The table below gives the band gap, elastic constant C13 and shear modulus of 8 crystals of space group R-3m, as calculated with vdW-DF-cx in SIESTA 5.4.2.

```
crystal	band gap (eV)	C13 (GPa)	shear modulus (GPa)
HgPbTe2	0.0	41.7	15
MgCdSe2	0.7	45.8	38
K5ICl4	3.8	12.8	9
SnTe2	0.0	35.2	9
ScCuSe2	0.9	43.4	11
SnSe2	0.0	15.6	17
Sn2SeS	0.0	41.9	31
CuScO2	2.3	103.1	46
```

As a rule, the shear modulus and the elastic constant C13 rise together in this table, although individual crystals may depart from this. The tendency does not hold for SnSe2 and ScCuSe2. With a shear modulus of 17 GPa, SnSe2 lies above ScCuSe2 at 11 GPa, yet the elastic constant C13 of SnSe2 is lower, with 15.6 GPa against 43.4 GPa.